Computed band gaps for crystals that contain indium

I calculated the band gaps of 9 crystals that contain indium with r2SCAN, running GPAW, and set out the values in the table below. The crystal structures used here had previously been relaxed with PBE. The mean atomic mass is derived from the formula of each crystal and not from the calculations.

| crystal | mean atomic mass (u) | band gap (eV) |
|---|---|---|
| MgIn2O4 (spinel) | 45.4 | 2.40 |
| Al3InP4 (P-43m) | 40.0 | 2.09 |
| AlInP2 (P3m1) | 50.9 | 1.81 |
| AlInP2 (R3m) | 50.9 | 1.69 |
| In2AsP (P-4m2) | 83.9 | 0.31 |
| GaIn3N4 (Pm) | 58.8 | 0.22 |
| GaInAsP (P3m1) | 72.6 | 0.16 |
| NaInO (P4/mmm) | 51.3 | 0.00 |
| In10SbAsP8 (Pm) | 79.6 | 0.00 |

- A higher mean atomic mass goes, in most cases, with a smaller band gap.
- A counterexample: In2AsP (mean atomic mass 83.9 u, band gap 0.31 eV) and NaInO (mean atomic mass 51.3 u, band gap 0.00 eV). The mean atomic mass of In2AsP is higher, yet its band gap is larger.
- Similar mean atomic masses do not imply similar band gaps, as AlInP2 (R3m) and NaInO show: 50.9 u and 51.3 u in mean atomic mass, but 1.69 eV and 0.00 eV in band gap.